## Sheets that contain antimony: electron affinity and minimum direct gap

8 sheets that contain antimony, electron affinity and minimum direct gap. All values calculated with LDA in GPAW. The calculations use structures relaxed earlier with r2SCAN+D3(BJ).

```
crystal,form,electron affinity (eV),minimum direct gap (eV)
BiSbTe2Se,single layer,4.490,1.1
BiSb3Se6,single layer,5.248,0.9
BiSbSe3,3 layers,5.358,0.3
Bi3SbTe3Se3,single layer,4.708,1.1
Sb4Te5Se,single layer,4.396,0.9
YSbI6,single layer,3.595,2.7
SbI3,2 layers,3.990,2.1
BiSbTe3,2 layers,4.715,0.5
```

Electron affinity ranges from 3.595 eV for YSbI6 to 5.358 eV for BiSbSe3. In most cases, the larger the minimum direct gap, the smaller the electron affinity.

Against the tendency: minimum direct gap 1.1 eV for Bi3SbTe3Se3 and 0.9 eV for Sb4Te5Se, electron affinity 4.708 eV and 4.396 eV. The electron affinity of Bi3SbTe3Se3 is thus larger despite its larger minimum direct gap. The mean electron affinity is 4.904 eV among the 5 crystals that contain bismuth and 3.994 eV among the others.